### Crystals of space group P-3m1: net spin moment per atom, volume per atom and density

For 8 crystals of space group P-3m1, the table gives the net spin moment per atom, volume per atom and density as calculated with PBEsol in VASP 6.6.1.

| crystal | net moment per atom (μB) | volume per atom (Å³) | density (g/cm³) |
|---|---|---|---|
| Na2CoNiO4 | 0.1 | 9.5 | 4.948 |
| CoRu | 0.7 | 12.0 | 11.073 |
| CdFe2SiO6 | 0.7 | 10.6 | 5.469 |
| Nd2SeO2 | 1.2 | 18.4 | 7.205 |
| MnZnSe2 | 1.2 | 18.7 | 6.171 |
| FeCoO2 | 1.7 | 9.3 | 6.553 |
| FeCo3 | 1.7 | 10.5 | 9.176 |
| Gd2CF2 | 2.8 | 15.1 | 8.011 |

For the volume per atom, the extremes are MnZnSe2 at 18.7 Å³ and FeCoO2 at 9.3 Å³. For these crystals, the density does not follow the volume per atom in any clear way. Recall that the density of a crystal equals its mean atomic mass over its volume per atom. In units of u and Å³, a factor of 1.6605 converts the result to g/cm³.